This table brings together the volume per atom and formation energy of 11 crystals that contain iridium. The numbers come from calculations with PBEsol in VASP. Unlike the other columns, the mean atomic mass is taken straight from the formula.

| crystal | structure | volume per atom (Å³) | mean atomic mass (u) | formation energy (eV/atom) |
|---|---|---|---|---|
| IrSi | wurtzite | 18.75 | 110 | -0.05 |
| LaIr3Si2 | P6/mmm | 16.57 | 129 | -0.96 |
| NiIr2Si6 | Immm | 14.49 | 68 | -0.55 |
| Pd2Ir2SiGe | P-6m2 | 13.95 | 116 | -0.23 |
| TiIrSi4 | Amm2 | 13.60 | 59 | -0.38 |
| Ir3Ru7 | P-6m2 | 13.56 | 128 | 0.00 |
| Ni3Ir5Ge4 | Pmm2 | 13.46 | 119 | -0.12 |
| Al8Co3Ir5 | Pmmm | 12.63 | 85 | -0.83 |
| Ni3Pd2IrSi3 | Amm2 | 12.29 | 74 | -0.65 |
| NiIrSi | P-62m | 12.07 | 93 | -0.57 |
| MnIrB2P2 | P1 | 11.34 | 55 | -0.13 |

In this table, the mean atomic mass and the formation energy show no clear relation to each other. At the top of the range, the formation energy of Ir3Ru7 is highest, at 0.00 eV/atom. At the bottom sits LaIr3Si2, with -0.96 eV/atom.

These results don't show which of the crystals can be made in practice, and a few of them exist only on paper.